Memo on minimum direct gaps of crystals that contain sulfur

For 9 crystals that contain sulfur I calculated the minimum direct gaps with PBE in CP2K. The results are in the table that follows. I did not relax the structures in this step. They had been relaxed with PBEsol beforehand. Mean atomic mass is fixed by the formula, so it is not a result of these calculations.

```
crystal	mean atomic mass (u)	minimum direct gap (eV)
TiZnCu2S4 (I-42m)	46.1	0.8
CaZrCu2S4 (Pc)	48.3	1.0
ScAgS2 (R3m)	54.2	1.9
Zn3SeS2 (P3m1)	56.5	1.6
BaS3 (P-42_1m)	58.4	1.4
AlGaHgS4 (P2)	60.8	2.0
La3Y3TaNbS14 (P1)	63.9	1.0
ZrHfS4 (Pc)	66.3	1.1
SrWS4 (I4_1/a)	66.6	1.2
```

Comparing minimum direct gap with mean atomic mass across these crystals gives no recognisable trend. The minimum direct gap ranges from 0.8 eV for TiZnCu2S4 to 2.0 eV for AlGaHgS4.